Table of density of states near the Fermi level, surface energy and work function for films with (010) faces

Below are 9 films with (010) faces with their density of states near the Fermi level, surface energy and work function. All values were calculated with PBE using the unnamed code.

| crystal | crystal structure | film | DOS within 0.2 eV of the Fermi level (states/eV per atom) | surface energy (J/m²) | work function (eV) |
|---|---|---|---|---|---|
| HfNbO4(010) | Pmmn | 5.4 Å | 0.34 | 1.20 | 3.30 |
| NiPdSiGe(010) | P2_1/m | 6.9 Å | 0.48 | 1.32 | 4.56 |
| WMoSi2Ge2(010) | Cm | 6.6 Å | 0.77 | 2.26 | 4.72 |
| TaWMo2(010) | Cmm2 | 9.1 Å | 0.81 | 2.82 | 4.64 |
| GdScSi2(010) | Amm2 | 12.5 Å | 0.83 | 1.58 | 3.60 |
| FeB(010) | Pnma | 8.8 Å | 0.88 | 3.08 | 4.85 |
| NbWMo2(010) | Cmm2 | 4.5 Å | 0.98 | 2.69 | 4.46 |
| WSiGe(010) | Pmmn | 4.0 Å | 1.13 | 1.80 | 4.51 |
| TiMo(010) | Cmmm | 11.7 Å | 1.23 | 2.18 | 4.56 |

FeB(010) comes out on top for work function with 4.85 eV, while HfNbO4(010) sits at the bottom with 3.30 eV. On the whole, a higher surface energy goes along with a larger work function in this table. Not every pair fits. The surface energy of NbWMo2(010) is higher than that of NiPdSiGe(010) (2.69 J/m² against 1.32 J/m²), and still the work function of NbWMo2(010) is smaller (4.46 eV against 4.56 eV).